The table lists the change in volume per atom and distance to the site's neighbours of 15 point defects in crystals that contain lithium. The values were calculated with CHGNet 0.3.0 in the chgnet package.

```json
[
  {"crystal": "LiVNiO4", "crystal structure": "Cmcm", "defect": "Cd-doped, cell of 28 atoms", "change in volume (%)": 4.0, "mean distance to neighbours (Å)": 2.2382},
  {"crystal": "Li2CN2", "crystal structure": "I4/mmm", "defect": "P-doped, cell of 45 atoms", "change in volume (%)": 4.0, "mean distance to neighbours (Å)": 1.6156},
  {"crystal": "LiNbO2", "crystal structure": "P6_3/mmc", "defect": "25% Na", "change in volume (%)": 3.4, "mean distance to neighbours (Å)": 2.3702},
  {"crystal": "Li5TaO5", "crystal structure": "C2/m", "defect": "20% F", "change in volume (%)": 3.2, "mean distance to neighbours (Å)": 2.1365},
  {"crystal": "Li2NbSbO6", "crystal structure": "R3", "defect": "Cd-doped, cell of 40 atoms", "change in volume (%)": 2.7, "mean distance to neighbours (Å)": 2.3713},
  {"crystal": "LiOsO3", "crystal structure": "R-3c", "defect": "Na-doped, cell of 40 atoms", "change in volume (%)": 1.5, "mean distance to neighbours (Å)": 2.1651},
  {"crystal": "LiMgPdSn", "crystal structure": "F-43m", "defect": "12.5% In", "change in volume (%)": 0.9, "mean distance to neighbours (Å)": 2.8152},
  {"crystal": "LiCl", "crystal structure": "Immm", "defect": "Zn-doped, +1.5% biaxial strain in the (110) plane, cell of 54 atoms", "change in volume (%)": 0.8, "mean distance to neighbours (Å)": 2.4826},
  {"crystal": "LiCu2P2", "crystal structure": "I4/mmm", "defect": "10% S", "change in volume (%)": 0.8, "mean distance to neighbours (Å)": 2.4042},
  {"crystal": "LiLa2FeO6", "crystal structure": "R-3", "defect": "Mn-doped, cell of 40 atoms", "change in volume (%)": 0.1, "mean distance to neighbours (Å)": 1.9171},
  {"crystal": "LiGe2N3", "crystal structure": "Cmc2_1", "defect": "Al-doped, cell of 36 atoms", "change in volume (%)": 0.0, "mean distance to neighbours (Å)": 1.8862},
  {"crystal": "Li2InNi", "crystal structure": "F-43m", "defect": "12.5% Co", "change in volume (%)": -0.3, "mean distance to neighbours (Å)": 2.6752},
  {"crystal": "LiNbO3", "crystal structure": "R3c", "defect": "12.5% Te", "change in volume (%)": -0.4, "mean distance to neighbours (Å)": 2.0329},
  {"crystal": "Li5TiAs2N", "crystal structure": "P4/mmm", "defect": "V-doped, cell of 36 atoms", "change in volume (%)": -0.9, "mean distance to neighbours (Å)": 1.9722},
  {"crystal": "Li2MgCdAg4", "crystal structure": "R-3m", "defect": "Al-doped, cell of 32 atoms", "change in volume (%)": -1.5, "mean distance to neighbours (Å)": 2.7121}
]
```

These crystals show no clear trend in the change in volume per atom with the distance to the site's neighbours.